Crystals that contain iron: Fermi velocity and net spin moment per atom

The table below lists the Fermi velocity and net spin moment per atom of 15 crystals that contain iron. All values were calculated with optB88-vdW in SIESTA 5.4.2.

| crystal | structure | mean Fermi velocity (×10⁵ m/s) | net moment per atom (μB) |
|---|---|---|---|
| MnFe3 | Cmmm | 3.0 | 1.83 |
| FeCo2Ni | P4/mmm | 3.3 | 1.59 |
| FeCl2 | R-3m | 1.4 | 1.33 |
| Mn2FePd | P4/mmm | 2.7 | 1.99 |
| AlFePtRh | Pmmm | 2.8 | 0.95 |
| FeCoNiPt | Pmmm | 3.6 | 1.40 |
| ZnFe | CsCl type | 3.0 | 1.01 |
| ZnFeNi2 | Pmmm | 3.6 | 0.89 |
| FeNi3 | Cu3Au type | 2.9 | 1.18 |
| FePt3 | Cu3Au type | 2.9 | 1.04 |
| FeNi | P4/mmm | 4.7 | 1.60 |
| Mn2FeNi | P4/mmm | 2.5 | 1.90 |
| Mn2FeCo | P4/mmm | 2.5 | 1.76 |
| FeO | P4_2/mmc | 1.6 | 1.06 |
| FePd3 | Cu3Au type | 2.8 | 1.07 |

Of the crystals in the table, Mn2FePd has the largest net spin moment per atom, at 1.99 μB, and ZnFeNi2 has the smallest net spin moment per atom, at 0.89 μB. No clear tendency links the Fermi velocity to the net spin moment per atom in these results. Taking only the 4 crystals that contain manganese, the mean net spin moment per atom comes out as 1.87 μB, compared with 1.19 μB for the remaining ones.